Calculations with EAM, performed in LAMMPS 22 Jul 2025, provide the elastic constant C33 and Debye temperature of the 13 crystals of space group P4/mmm tabulated below. No calculation is involved in the mean atomic mass, which is fixed by the chemical formula.

| crystal | C33 (GPa) | elastic Debye temperature (K) | mean atomic mass (u) |
|---|---|---|---|
| CuAgPt2 | 280.54 | 278.24 | 140 |
| FePt | 237.55 | 271.82 | 125 |
| FeCo2Pt | 201.62 | 285.33 | 92 |
| NiCu | 198.25 | 426.16 | 61 |
| PdPt | 323.37 | 266.44 | 151 |
| TiTaMo6 | 370.35 | 420.16 | 101 |
| NiPt2W | 291.07 | 219.27 | 158 |
| FeCo2Ni | 190.22 | 384.96 | 58 |
| FeCo2Pd | 200.79 | 347.37 | 70 |
| FeNiPd2 | 193.38 | 314.50 | 82 |
| FeAuPt2 | 309.98 | 258.86 | 161 |
| AlAg | 122.22 | 273.99 | 67 |
| CuPt2W | 216.39 | 223.88 | 159 |

The highest Debye temperature in the table belongs to NiCu (426.16 K), whereas the lowest Debye temperature is found for NiPt2W (219.27 K). As a rule, though not without exceptions, a higher mean atomic mass is accompanied by a lower Debye temperature. The trend does not hold for all pairs. The mean atomic mass of TiTaMo6 is higher than that of AlAg (101 u against 67 u), but its Debye temperature is higher (420.16 K against 273.99 K). Averaged over the 7 crystals that contain platinum, the Debye temperature is 257.69 K. The average for the other crystals is 361.19 K. Descending one group of the periodic table in the series FeCo2Ni 384.96 K, FeCo2Pd 347.37 K, FeCo2Pt 285.33 K, the Debye temperature decreases at every step.